For 15 crystals of space group C2/m that contain sulfur we compute the density, formation energy, mean nearest-neighbour distance and band gap with r2SCAN in the unnamed plane-wave code. The table gives the values.

| crystal | density (g/cm³) | formation energy (eV/atom) | mean nearest-neighbour distance (Å) | band gap (eV) |
|---|---|---|---|---|
| Sc6As2S | 4.094 | −1.2353 | 2.6371 | 0.0 |
| TiW2SnS8 | 5.252 | −0.7800 | 2.4261 | 0.0 |
| W2S5O | 4.176 | −0.5100 | 2.1084 | 0.0 |
| Li2Pd2PtSN8 | 6.304 | 0.7530 | 1.8828 | 0.0 |
| Nb2S5 | 2.734 | −0.8011 | 2.2891 | 0.0 |
| Zn6Se5S | 6.173 | −0.5492 | 2.5888 | 0.0 |
| Zn6SeS5 | 5.249 | −0.6549 | 2.4998 | 0.0 |
| HfW2SnS8 | 5.868 | −0.8306 | 2.4418 | 0.0 |
| Pb7SeS6 | 7.550 | −0.6882 | 2.9861 | 0.7 |
| CsAg3S2 | 5.894 | −0.5258 | 2.6858 | 0.8 |
| AlGa2Cu3S6 | 4.000 | −0.6163 | 2.2044 | 1.0 |
| PbSbS2Br | 5.407 | −0.6335 | 2.7195 | 1.4 |
| Ca2Mg4Te5S | 4.378 | −1.3400 | 2.9084 | 1.6 |
| CsNa3S2 | 2.535 | −1.2243 | 2.8506 | 2.4 |
| Cs3LaLu2S6 | 5.068 | −2.1293 | 2.9198 | 2.6 |

In most cases a larger band gap comes with a larger mean nearest-neighbour distance. A case that does not fit is the comparison of AlGa2Cu3S6 (band gap 1.0 eV, mean nearest-neighbour distance 2.2044 Å) with Sc6As2S (band gap 0.0 eV, mean nearest-neighbour distance 2.6371 Å), where the larger band gap is accompanied by a smaller mean nearest-neighbour distance. Among the crystals, Pb7SeS6 reaches the largest mean nearest-neighbour distance with 2.9861 Å, while Li2Pd2PtSN8 shows the smallest mean nearest-neighbour distance with 1.8828 Å. Whether each crystal can be made lies outside what these calculations show, and some exist only on paper.